Below are the density and volume per atom of 7 elemental crystals. All values come from calculations with PBE+D3(BJ) in VASP.

```
crystal  structure  density (g/cm³)  volume per atom (Å³)
K             Immm             0.94                  69.1
N             Pa-3             1.09                  21.3
Na             fcc             1.12                  34.1
Al            Immm             2.84                  15.8
La        P6_3/mmc             6.69                  34.5
Mn             hcp             8.71                  10.5
Ru             fcc            12.43                  13.5
```

Taken over the whole table, a smaller volume per atom is mostly found together with a higher density. With a density of 6.69 g/cm³, La exceeds N (1.09 g/cm³) in this respect, yet the volume per atom of La, 34.5 Å³, is larger than that of N, 21.3 Å³. The higher density of La comes from its mean atomic mass of 138.9 u, compared with 14.0 u for N. This outweighs its larger volume per atom.